Computed maximum atomic spin moment and band gap on the k-point mesh for a set of crystals of space group C2/m that contain oxygen

We calculate the maximum atomic spin moment and band gap on the k-point mesh of 19 crystals of space group C2/m that contain oxygen with r2SCAN, using VASP, and collect the results in the table below. A separate PBE+U relaxation fixed the crystal structures before this step. Zero stands for any gap under 0.1 eV.

```json
[
  {"crystal": "Cs4Rb2Mn2O5", "max. spin moment of an atom (μB)": 4.25, "gap on the k-point mesh (eV)": 0.63},
  {"crystal": "VMn2MoO8", "max. spin moment of an atom (μB)": 4.24, "gap on the k-point mesh (eV)": 0.00},
  {"crystal": "K3Fe2SbO6", "max. spin moment of an atom (μB)": 3.65, "gap on the k-point mesh (eV)": 0.83},
  {"crystal": "Cs2Mn6O13", "max. spin moment of an atom (μB)": 3.12, "gap on the k-point mesh (eV)": 0.00},
  {"crystal": "Li3Mn2AgO6", "max. spin moment of an atom (μB)": 3.03, "gap on the k-point mesh (eV)": 1.20},
  {"crystal": "Li3CrP2O8", "max. spin moment of an atom (μB)": 2.89, "gap on the k-point mesh (eV)": 2.33},
  {"crystal": "Mg2Cr3CoO8", "max. spin moment of an atom (μB)": 2.87, "gap on the k-point mesh (eV)": 1.44},
  {"crystal": "Sr2Ti4Cr2O13", "max. spin moment of an atom (μB)": 2.81, "gap on the k-point mesh (eV)": 1.82},
  {"crystal": "SrCoC2O6", "max. spin moment of an atom (μB)": 2.71, "gap on the k-point mesh (eV)": 1.65},
  {"crystal": "Cr4Ru2O11", "max. spin moment of an atom (μB)": 2.71, "gap on the k-point mesh (eV)": 0.00},
  {"crystal": "Rb2CoSe2O6", "max. spin moment of an atom (μB)": 2.71, "gap on the k-point mesh (eV)": 1.82},
  {"crystal": "Na3V2SbO6", "max. spin moment of an atom (μB)": 2.51, "gap on the k-point mesh (eV)": 0.51},
  {"crystal": "K2Cr8O17", "max. spin moment of an atom (μB)": 2.36, "gap on the k-point mesh (eV)": 0.00},
  {"crystal": "Li3Cr2AgO6", "max. spin moment of an atom (μB)": 2.20, "gap on the k-point mesh (eV)": 0.00},
  {"crystal": "LiTiVO4", "max. spin moment of an atom (μB)": 1.77, "gap on the k-point mesh (eV)": 0.12},
  {"crystal": "La4NiO7", "max. spin moment of an atom (μB)": 1.54, "gap on the k-point mesh (eV)": 0.68},
  {"crystal": "RbNa7Ni2O6", "max. spin moment of an atom (μB)": 1.47, "gap on the k-point mesh (eV)": 0.99},
  {"crystal": "Na2V9O19", "max. spin moment of an atom (μB)": 1.33, "gap on the k-point mesh (eV)": 0.00},
  {"crystal": "Ca3V2O8", "max. spin moment of an atom (μB)": 0.00, "gap on the k-point mesh (eV)": 3.54}
]
```

The maximum atomic spin moment goes up and down with no clear dependence on the band gap on the k-point mesh.